### Formation energy and mean nearest-neighbour distance of crystals of two elements

Here we give the formation energy and mean nearest-neighbour distance for 12 crystals of two elements. These are calculated values, obtained with PET-OMAD-S in UPET 0.3.1. The mean atomic mass depends only on the formula, so it is not a result of the calculations.

\begin{tabular}{lrrr}
\hline
crystal & formation energy (eV/atom) & mean atomic mass (u) & mean nearest-neighbour distance (Å) \\
\hline
Ta2C3 (Pnma) & -0.196 & 80 & 1.83 \\
ZrC (P6\_3mc) & -0.243 & 52 & 2.21 \\
Cu2Cl3 (R-3c) & -0.495 & 47 & 2.39 \\
CuW (P4/mmm) & 0.320 & 124 & 2.62 \\
AgW2 (Fmmm) & 0.384 & 159 & 2.69 \\
Cd2Si (antifluorite) & 0.193 & 84 & 2.76 \\
ScTi7 (P-6m2) & 0.040 & 48 & 2.86 \\
Zr2Ag (Cmmm) & -0.010 & 97 & 2.96 \\
Hf2Hg (I4/mmm) & -0.205 & 186 & 3.03 \\
KS (P6\_3/mmc) & -0.198 & 36 & 3.08 \\
LaSc2 (cubic Laves) & 0.303 & 76 & 3.32 \\
Sn3Pb (Cu3Au type) & 0.001 & 141 & 3.38 \\
\hline
\end{tabular}

Knowing the mean nearest-neighbour distance of a crystal in this set tells us little about its formation energy. At the two ends of the mean nearest-neighbour distance range stand Sn3Pb, at the top with 3.38 Å, and Ta2C3, at the bottom with 1.83 Å.